The table below lists the volume per atom, Young's modulus and Poisson's ratio of 9 crystals that contain germanium, calculated with SevenNet-0 in SevenNet.

```
crystal,volume per atom (Å³),Young's modulus (GPa),Poisson's ratio
BaGe2PbO6 (P4/mmm),12.25,218,0.2537
CoRuSiGe (Pmn2_1),13.48,134,0.3547
BaGe2O5 (P-1),13.21,108,0.2466
Si3Ge (P-4m2),21.12,105,0.2874
Si10GeSn (Cm),21.53,99,0.2909
Si3Ge2SnC2 (Pm),16.57,98,0.3312
Th2SiGeTe2 (P4/mmm),27.10,77,0.3243
Si5GeSn2 (P-42m),23.80,70,0.3200
Li2ZnGe (Cmcm),17.02,47,0.2676
```

The highest Young's modulus in the table is that of BaGe2PbO6, at 218 GPa, whereas Li2ZnGe, at 47 GPa, has the lowest. The data indicate an inverse tendency: where the volume per atom is larger, the Young's modulus is mostly lower. Not all crystals follow this pattern. The volume per atom is larger for Si3Ge (21.12 Å³) than for Si3Ge2SnC2 (16.57 Å³), whereas the Young's modulus of Si3Ge (105 GPa) is higher than that of Si3Ge2SnC2 (98 GPa). Whether each of these crystals can actually be prepared lies outside the scope of such calculations, and several of them are known only as hypothetical structures.